Computed values of electron affinity, ionisation energy and minimum direct gap for sheets that contain tellurium

The table below lists the electron affinity, ionisation energy and minimum direct gap of 7 sheets that contain tellurium, as calculated with PBEsol in GPAW. Prior to these calculations, each crystal structure was relaxed with rev-vdW-DF2.

| crystal | form | electron affinity (eV) | ionisation energy (eV) | minimum direct gap (eV) |
|---|---|---|---|---|
| WMoTe2Se2 | single layer | 3.69 | 4.957 | 1.27 |
| WMoTe3Se | 2 layers | 3.72 | 4.605 | 1.12 |
| WTe2 | turned 180°, Te over W | 3.68 | 4.718 | 1.06 |
| MoTe2 | 4 layers | 4.05 | 4.812 | 1.04 |
| GeBiSbTe4 | single layer | 4.26 | 5.108 | 1.00 |
| WMoTe4 | 2 layers | 3.77 | 4.735 | 0.99 |
| SnBiSbTe4 | single layer | 4.37 | 5.021 | 0.85 |

- If the crystals are compared pairwise, the one with the larger electron affinity mostly has the smaller minimum direct gap.
- An exception to this is found in WMoTe2Se2 and WTe2. The electron affinity of WMoTe2Se2 is larger (3.69 eV against 3.68 eV), yet its minimum direct gap is larger, at 1.27 eV compared with 1.06 eV.
- For the 4 crystals that contain tungsten, the minimum direct gap averages 1.11 eV. The remaining crystals average 0.96 eV.
- The minimum direct gap ranges from 0.85 eV for SnBiSbTe4 to 1.27 eV for WMoTe2Se2.